**Calculated formation energy and maximum atomic spin moment for crystals of three elements**

Each row is one of 9 crystals of three elements. The columns give the formation energy and maximum atomic spin moment. These are calculated values, obtained with PBE in CP2K 2026.2.

| crystal | structure | formation energy (eV/atom) | max. spin moment of an atom (μB) |
|---|---|---|---|
| FeCoB | Fmmm | -0.2518 | 2.1 |
| TaCo6W | P-6m2 | -0.1275 | 0.5 |
| Al3CdNi12 | P4/mmm | -0.2691 | 0.3 |
| CrAsO4 | I-4 | -1.2567 | 3.0 |
| TaNbNi6 | P4/mmm | -0.1673 | 0.5 |
| TaNiO4 | Cmmm | -1.9378 | 1.1 |
| Zr2TiAl | R-3m | -0.1844 | 1.6 |
| LaCrO3 | cubic perovskite | -2.7118 | 2.8 |
| NiCu2Ru | Cm | 0.1913 | 0.2 |

- The largest maximum atomic spin moment belongs to CrAsO4 (3.0 μB). The smallest maximum atomic spin moment belongs to NiCu2Ru (0.2 μB).
- In most cases, the maximum atomic spin moment is smaller where the formation energy is higher. This is a tendency, not a rule.
- FeCoB is an exception. Its formation energy is higher than that of TaNiO4 (-0.2518 eV/atom against -1.9378 eV/atom). Yet its maximum atomic spin moment is larger: 2.1 μB against 1.1 μB.
- Of the crystals listed, 4 contain nickel. On average their maximum atomic spin moment is 0.5 μB. The other crystals average 2.0 μB.